The table below lists the mean nearest-neighbour distance, density and formation energy of 16 crystals of space group Pm, calculated with PBEsol in VASP 6.6.1. Keep in mind that the mean atomic mass is taken from the formula and is not an output of the calculations.

```
crystal,mean nearest-neighbour distance (Å),density (g/cm³),mean atomic mass (u),formation energy (eV/atom)
Hf2TiVSi4,2.497,7.7,71.02,-0.716
Co2Pd3Pt2Si,2.555,13.2,106.92,-0.146
Cd5HgS6,2.527,5.3,79.58,-0.544
Zn2Hg2Te3S,2.570,6.8,118.35,-0.251
AlGa3SbAs3,2.478,5.0,72.83,-0.268
Ga3InAs3P,2.434,5.2,72.47,-0.275
Al6Sb2As3P,2.473,3.7,55.10,-0.306
CaMg7O2F12,2.010,3.3,21.37,-3.396
NiPtRu2Ge4,2.430,10.6,93.30,-0.347
Ga2InAs3,2.481,5.4,79.84,-0.254
WGeO5,1.849,7.0,48.07,-1.813
Al4Sb2AsP,2.474,3.7,57.17,-0.273
Si3GeSn2Sb8,2.650,5.3,97.74,0.249
NaAgH2S2,1.786,3.2,32.83,-0.390
PdPt7Se8,2.430,11.2,131.48,-0.286
Al2GaAsN4,1.911,4.6,31.83,-0.608
```

Crystals with a higher mean atomic mass tend to have a higher density as well, though not without exceptions. The rule does not hold for every pair. Although AlGa3SbAs3 has the higher mean atomic mass (72.83 u, compared with 48.07 u for WGeO5), its density of 5.0 g/cm³ is lower than the 7.0 g/cm³ of WGeO5. One might expect AlGa3SbAs3 to be denser than WGeO5, since its atoms are heavier. They also take up more room, however (24.183 Å³ per atom against 11.349 Å³), and this outweighs the extra mass. Of all the crystals in the table, Co2Pd3Pt2Si has the highest density (13.2 g/cm³) and NaAgH2S2 has the lowest density (3.2 g/cm³). Mean density: 11.7 g/cm³ for the 3 crystals that contain platinum, 5.1 g/cm³ for all others.